# Point defects in crystals that contain sulfur: maximum gap near the Fermi level and maximum atomic spin moment

Each row gives maximum gap near the Fermi level and maximum atomic spin moment for one of 8 point defects in crystals that contain sulfur. The values come from HSE06 calculations in VASP. Relaxation of the structures was done earlier with r2SCAN, not with the method used here.

| crystal | crystal structure | defect | max. gap near the Fermi level (eV) | max. spin moment of an atom (μB) |
|---|---|---|---|---|
| SrAlGaS4 | P4/nbm | Hg-doped, cell of 28 atoms | 3.00 | 0.129 |
| Mg3SeS2 | P3m1 | P-doped, cell of 24 atoms | 2.74 | 0.334 |
| SiS2 | I-42d | Ni-doped, cell of 24 atoms | 2.30 | 1.127 |
| BeCd3SeS3 | R3m | As-doped, cell of 32 atoms | 1.45 | 0.280 |
| WSeS | – | 25% Bi, sheet | 1.29 | 0.216 |
| Mo2SeS3 | – | 8.33% P, sheet | 1.26 | 0.190 |
| WMoSe2S2 | – | Bi-doped, sheet, cell of 36 atoms | 1.15 | 0.207 |
| ScIn3S6 | R3 | As-doped, cell of 30 atoms | 0.96 | 0.341 |

The maximum atomic spin moment ranges from 0.129 μB for Hg-doped SrAlGaS4 to 1.127 μB for Ni-doped SiS2. In this table the maximum gap near the Fermi level and the maximum atomic spin moment show no clear relation.